Transverse speed of sound, longitudinal speed of sound, Poisson's ratio and elastic constant C44 of crystals that contain sulfur

We look at the transverse speed of sound, longitudinal speed of sound, Poisson's ratio and elastic constant C44 of 16 crystals that contain sulfur. The numbers are calculated, not measured. The method is MACE-MPA-0, and the program is MACE.

| crystal | structure | transverse speed of sound (km/s) | longitudinal speed of sound (km/s) | Poisson's ratio | C44 (GPa) |
|---|---|---|---|---|---|
| Hg3Te2S | I-4m2 | 1.4 | 2.812 | 0.3308 | 21 |
| PtS | P4_2/mmc | 1.7 | 3.981 | 0.3955 | 18 |
| KAg2PS4 | I-42m | 1.8 | 3.654 | 0.3429 | 13 |
| ZnCdHgS3 | P3m1 | 1.8 | 3.814 | 0.3483 | 15 |
| Mg3HgTe2S2 | P3m1 | 1.9 | 3.770 | 0.3387 | 13 |
| ZnHgS2 | P3m1 | 1.9 | 3.798 | 0.3361 | 18 |
| AgGaS2 | I-42d | 2.0 | 4.265 | 0.3513 | 28 |
| Mg4HgSe2S3 | R3m | 2.1 | 4.426 | 0.3590 | 13 |
| Zn2TeS | R3m | 2.1 | 3.967 | 0.3109 | 18 |
| Zn3HgSeS3 | P3m1 | 2.2 | 4.193 | 0.3193 | 22 |
| Zn5CdSe4S2 | R3 | 2.2 | 4.281 | 0.3123 | 21 |
| ScInS2 | R3m | 2.3 | 4.056 | 0.2642 | 16 |
| ZrSn3S8 | R-3m | 2.4 | 4.073 | 0.2470 | 20 |
| CeS | rock salt | 2.7 | 4.598 | 0.2458 | 25 |
| MnS | rock salt | 2.8 | 4.759 | 0.2446 | 29 |
| ZnS | rock salt | 3.1 | 5.461 | 0.2685 | 56 |

The Poisson's ratio and the transverse speed of sound tend to move in opposite directions. A higher Poisson's ratio mostly comes with a lower transverse speed of sound. An exception appears with Mg4HgSe2S3 and Hg3Te2S. Of the two, Mg4HgSe2S3 has the higher Poisson's ratio: 0.3590 versus 0.3308. Its transverse speed of sound, however, is higher: 2.1 km/s versus 1.4 km/s. PtS has the highest Poisson's ratio here, 0.3955. MnS has the lowest, 0.2446.